## Calculated elastic constant C44, mean nearest-neighbour distance and band gap for crystals that contain selenium

This table covers 8 crystals that contain selenium. For each crystal it gives elastic constant C44, mean nearest-neighbour distance and band gap. The values come from PBE+D3(BJ) calculations run in VASP 6.6.1.

| crystal | structure | C44 (GPa) | mean nearest-neighbour distance (Å) | band gap (eV) |
|---|---|---|---|---|
| BiSbSe3 | R3m | 30.15 | 2.865 | 0.0 |
| GaInTeSe | P-3m1 | 10.30 | 2.638 | 0.0 |
| TaSe2 | CdI2 type | 22.22 | 2.596 | 0.0 |
| Bi2Se2O | P4/nmm | 11.10 | 2.592 | 0.8 |
| TaNbW2Se8 | P-6m2 | 16.29 | 2.564 | 0.0 |
| MoSe2 | R3m | 23.62 | 2.528 | 0.7 |
| GeSeS | P-3m1 | 10.37 | 2.495 | 0.0 |
| VSe2 | CdI2 type | 24.31 | 2.470 | 0.0 |

The band gap does not follow the elastic constant C44 in any clear way here. The elastic constant C44 ranges from 10.30 GPa for GaInTeSe to 30.15 GPa for BiSbSe3.